Calculated values: maximum gap near the Fermi level and substitution energy of iodine-doped crystals that contain tellurium

All values in the table were calculated with PBEsol in VASP and give the maximum gap near the Fermi level and substitution energy of 16 iodine-doped crystals that contain tellurium.

| crystal | crystal structure | defect | max. gap near the Fermi level (eV) | substitution energy (eV) |
|---|---|---|---|---|
| Mg4Te2SeS | Amm2 | I-doped, cell of 32 atoms | 1.746 | 1.88 |
| MgCdTe2 | P-4m2 | I-doped, cell of 32 atoms | 1.348 | 0.86 |
| Ga2TeSO | Imm2 | I-doped, cell of 30 atoms | 1.337 | 0.90 |
| Cd3TeS2 | Cmc2_1 | I-doped, cell of 36 atoms | 0.894 | 0.47 |
| MgZn3TeS3 | P3m1 | I-doped, cell of 32 atoms | 0.728 | 0.83 |
| Sb4Te3S3 | – | I-doped, sheet, cell of 20 atoms | 0.685 | 0.27 |
| In7Te10 | R32 | I-doped, cell of 34 atoms | 0.657 | −0.07 |
| BiSbTe3 | – | I-doped, sheet, cell of 20 atoms | 0.619 | 0.01 |
| Zn2TeSe | P3m1 | I-doped, cell of 36 atoms | 0.579 | 0.79 |
| Cd4Te3Se | P-43m | I-doped, cell of 32 atoms | 0.564 | 0.67 |
| Bi2Sb2Te3Se3 | – | I-doped, sheet, cell of 20 atoms | 0.547 | −0.01 |
| Ba2GeTe2Se2 | P2_1/m | I-doped, cell of 28 atoms | 0.431 | −0.56 |
| Cd5TeSeS3 | R3m | I-doped, cell of 40 atoms | 0.317 | 0.16 |
| Ge2TeSe | R3m | I-doped, cell of 32 atoms | 0.287 | 0.40 |
| BiSb3Te6 | – | I-doped, sheet, cell of 30 atoms | 0.284 | −0.17 |
| Cd3TeSeS | P3m1 | I-doped, cell of 24 atoms | 0.234 | 0.14 |

Where the substitution energy is higher, the maximum gap near the Fermi level is mostly larger as well. I-doped Ge2TeSe runs against this tendency: its substitution energy is higher than that of I-doped In7Te10 (0.40 eV vs. −0.07 eV), but its maximum gap near the Fermi level is smaller (0.287 eV vs. 0.657 eV). Likewise, I-doped Cd3TeSeS has a higher substitution energy than I-doped Ba2GeTe2Se2 (0.14 eV vs. −0.56 eV) but a smaller maximum gap near the Fermi level (0.234 eV vs. 0.431 eV). The 3 crystals that contain magnesium have a mean substitution energy of 1.19 eV, the others one of 0.23 eV.

All defects are neutral. Their energies are given for exchange of atoms with the pure elements.